This table reports the bulk modulus and static permittivity of 8 crystals that contain selenium, calculated with PBE+D3(BJ) using VASP 6.6.1. No calculation is involved in the mean atomic mass, which follows from the composition given by the formula.

```
crystal,bulk modulus (GPa),static relative permittivity,mean atomic mass (u)
WSeS (P6_3mc),62.45,12.61,98.3
MgAl2Se2S2 (R-3m),38.66,8.65,42.9
Mo2SeS3 (P3m1),61.22,13.52,61.2
MoSeS (P6_3mc),59.96,14.06,69.0
P2Se3 (P2_1/c),20.51,12.42,59.8
WMoSeS3 (P3m1),62.59,12.81,75.8
Al2SeS (P6_3mc),32.71,8.25,41.2
SeS2 (C2),18.45,9.66,47.7
```

- In most cases, a higher mean atomic mass goes together with a higher bulk modulus.
- An exception is P2Se3: its mean atomic mass (59.8 u) is higher than that of MgAl2Se2S2 (42.9 u), yet its bulk modulus, 20.51 GPa, is lower than that of MgAl2Se2S2 (38.66 GPa).
- Among these crystals, WMoSeS3 has the highest bulk modulus, 62.59 GPa, and SeS2 the lowest bulk modulus, 18.45 GPa.